For 11 point defects in crystals that contain arsenic, the change in volume per atom and distance to the site's neighbours listed in the table are results of calculations carried out with VASP at the HSE06 level.

```
crystal	crystal structure	defect	change in volume (%)	mean distance to neighbours (Å)
Ba2MgAs2	Cmc2_1	Sr-doped, cell of 30 atoms	-0.9	3.28
AlAs	zinc blende	Re-doped, cell of 54 atoms	-0.1	2.41
ZnCdSn2As4	I-4	Al-doped, cell of 40 atoms	0.9	2.49
Mg2Si2AsP3	C2	Te-doped, cell of 64 atoms	0.6	2.71
CaCuAs	P6_3/mmc	Ge-doped, cell of 24 atoms	0.6	2.40
InAs	zinc blende	6.25% Re	-1.8	2.41
AlCdAsSe	R3m	Hg-doped, cell of 28 atoms	1.8	2.66
CdAs2	I4_122	25% Bi	7.4	2.87
SrCuAs	P6_3/mmc	6.25% Sn	1.2	2.58
Li2Mg2BiAs	P-4m2	25% Sn	-0.4	2.83
Zn2Si2As3P	C2	S-doped, cell of 32 atoms	0.5	2.41
```

The largest distance to the site's neighbours in the set belongs to Sr-doped Ba2MgAs2 (3.28 Å), and the smallest to Ge-doped CaCuAs (2.40 Å). Knowing the distance to the site's neighbours of a crystal in this set says little about its change in volume per atom, since the two vary without any evident pattern. A mean distance to the site's neighbours of 2.94 Å is found for the 3 crystals that contain magnesium, whereas the others reach an average of 2.53 Å.